Point defects in crystals that contain phosphorus and their calculated substitution energy, distance to the site's neighbours and density of states near the Fermi level

The following table summarizes the substitution energy, distance to the site's neighbours and density of states near the Fermi level calculated for 10 point defects in crystals that contain phosphorus, where every calculation used r2SCAN in VASP.

| crystal | crystal structure | defect | substitution energy (eV) | mean distance to neighbours (Å) | DOS within 0.4 eV of the Fermi level (states/eV per atom) |
|---|---|---|---|---|---|
| LaRu2P2 | I4/mmm | Se-doped, cell of 25 atoms | 1.120 | 2.456 | 0.480 |
| Nb2PC | P6_3/mmc | B-doped, cell of 32 atoms | -0.232 | 2.267 | 0.318 |
| MoP | WC type | Pb-doped, cell of 36 atoms | 6.095 | 2.662 | 0.417 |
| Nb2Cd3P4 | P-43m | Al-doped, cell of 36 atoms | -1.008 | 2.388 | 0.545 |
| In2PTe | R-3m | Cl-doped, cell of 28 atoms | -1.109 | 3.059 | 0.256 |
| AlIn3PN3 | P3m1 | Sn-doped, cell of 32 atoms | 1.062 | 2.109 | 0.098 |
| Al4PN3 | P3m1 | Te-doped, cell of 32 atoms | 2.466 | 2.605 | 0.080 |
| InB2As2P | P3m1 | Zn-doped, cell of 24 atoms | -0.430 | 2.340 | 0.129 |
| TaNbMo2P4 | Amm2 | Hf-doped, cell of 24 atoms | -1.387 | 2.555 | 0.339 |
| Ru4AsP | P4mm | Zn-doped, cell of 24 atoms | 1.202 | 2.620 | 0.916 |

The density of states near the Fermi level does not follow the distance to the site's neighbours in any evident way across this set. The density of states near the Fermi level ranges from 0.080 states/eV per atom for Te-doped Al4PN3 to 0.916 states/eV per atom for Zn-doped Ru4AsP.